## Computed band gap and volume per atom for crystals of space group Pmmn

This table contains the band gap and volume per atom of 6 crystals of space group Pmmn. All values were obtained from calculations with r2SCAN+rVV10 in the unnamed code.

```
crystal  band gap (eV)  volume per atom (Å³)
VNi4Mo             0.0                 11.46
TiTaC2             0.0                 10.60
MgCo2O4            1.4                  9.39
V2O5               2.0                 12.33
Nb2O5              2.7                 13.93
Ta2O5              2.8                 13.74
```

- Replacing one element by the next member of its group, as in V2O5 2.0 eV, Nb2O5 2.7 eV, Ta2O5 2.8 eV, raises the band gap at each step.
- A tendency can be observed for the volume per atom to be larger in crystals whose band gap is larger, though not without exceptions.
- MgCo2O4 departs from this tendency: its band gap is larger than that of VNi4Mo (1.4 eV against 0.0 eV), yet its volume per atom is smaller (9.39 Å³ against 11.46 Å³).